The table lists 12 films that contain oxygen together with their ionisation energy and mean nearest-neighbour distance. All values were calculated with PBE in GPAW.

| crystal | crystal structure | film | ionisation energy (eV) | mean nearest-neighbour distance (Å) |
|---|---|---|---|---|
| AlPO4(001) | P2_1 | 13.5 Å | 7.8 | 1.5842 |
| MgZnO2(11-20) | R3m | 9.8 Å | 5.5 | 1.9447 |
| MgZn2O3(010) | Imm2 | 14.7 Å | 6.1 | 1.9606 |
| NaAuO2(100) | C2/m | 6.0 Å | 5.7 | 2.1431 |
| ZrGeO4(001) | I4_1/a | 5.3 Å | 7.4 | 1.8565 |
| TiSiO4(100) | Cmmm | 6.3 Å | 7.8 | 1.7687 |
| Mg2ZnO3(001) | Immm | 9.1 Å | 4.4 | 2.0491 |
| InCuO2(11-20) | R3m | 7.0 Å | 4.6 | 1.9815 |
| AlAuO2(10-10) | P6_3/mmc | 12.7 Å | 4.9 | 1.9711 |
| CaLaAlO4(100) | I4mm | 7.5 Å | 4.8 | 2.0265 |
| GeO2(001) | P4_32_12 | 7.3 Å | 8.1 | 1.7430 |
| AlInO3(001) | C2/m | 17.6 Å | 6.3 | 1.8548 |

The highest ionisation energy in this set belongs to GeO2(001), and the lowest ionisation energy belongs to Mg2ZnO3(001). Their values are 8.1 eV and 4.4 eV. The mean nearest-neighbour distance and the ionisation energy tend to move in opposite directions. A crystal with a larger mean nearest-neighbour distance usually has a lower ionisation energy.

The tendency does not hold everywhere. Take NaAuO2(100) and InCuO2(11-20). The mean nearest-neighbour distance of NaAuO2(100) is 2.1431 Å and that of InCuO2(11-20) is 1.9815 Å, so NaAuO2(100) has the larger mean nearest-neighbour distance. Even so, the ionisation energy of NaAuO2(100) is higher than that of InCuO2(11-20), 5.7 eV compared with 4.6 eV. The mean nearest-neighbour distance alone does not fix the ionisation energy. MgZn2O3(010) and InCuO2(11-20) have a similar mean nearest-neighbour distance, 1.9606 Å and 1.9815 Å, and still a clearly different ionisation energy, 6.1 eV and 4.6 eV.